### On the ionisation energy, electron affinity and minimum direct gap of films with (110) faces

Below are the ionisation energy, electron affinity and minimum direct gap of 15 films with (110) faces. All values were calculated with r2SCAN in VASP 6.6.1. All structures had first been relaxed with LDA.

| crystal | crystal structure | film | ionisation energy (eV) | electron affinity (eV) | minimum direct gap (eV) |
|---|---|---|---|---|---|
| SiO2(110) | C222_1 | 4.3 Å | 8.77 | 2.37 | 6.400 |
| CsAg2Cl3(110) | – | 8 Å, Ag at the surface | 7.20 | 6.00 | 1.269 |
| Si2N2O(110) | – | 14 Å, N at the surface | 6.94 | 2.61 | 4.506 |
| BP(110) | – | 8 Å, P at the surface | 5.85 | 5.11 | 1.391 |
| RbBr(110) | CsCl type | 22.4 Å | 5.47 | 0.75 | 4.720 |
| ZrHfO4(110) | I4_1/a | 5.3 Å | 5.27 | 1.94 | 3.331 |
| Si6SbN5O3(110) | – | 14 Å, Sb at the surface | 5.17 | 4.33 | 1.997 |
| AlSb(110) | zinc blende | 15.2 Å | 5.06 | 4.32 | 1.474 |
| Na2S(110) | antifluorite | 20.3 Å | 4.81 | 1.84 | 3.050 |
| MgZnO2(110) | P4/mmm | 12.6 Å | 4.50 | 2.49 | 3.603 |
| PbSe(110) | rock salt | 10.7 Å | 4.47 | 4.26 | 0.222 |
| Pb5SeS4(110) | I4/mmm | 5.9 Å | 4.34 | 2.65 | 1.689 |
| In5Bi2Sb3(110) | – | 11 Å, Bi at the surface | 4.31 | 3.60 | 0.851 |
| Sc2InN3(110) | I4/mmm | 6.7 Å | 4.13 | 2.38 | 1.751 |
| CaO(110) | rock salt | 13.3 Å | 3.74 | 1.05 | 2.687 |

Where the minimum direct gap was larger, the electron affinity was usually smaller. This did not hold for Si2N2O(110) and CaO(110). Si2N2O(110) had a larger minimum direct gap (4.506 eV, against 2.687 eV for CaO(110)), and yet its electron affinity was larger: 2.61 eV against 1.05 eV. Taken as a group, the 3 crystals that contain silicon averaged 4.301 eV in minimum direct gap, the remaining ones 2.170 eV.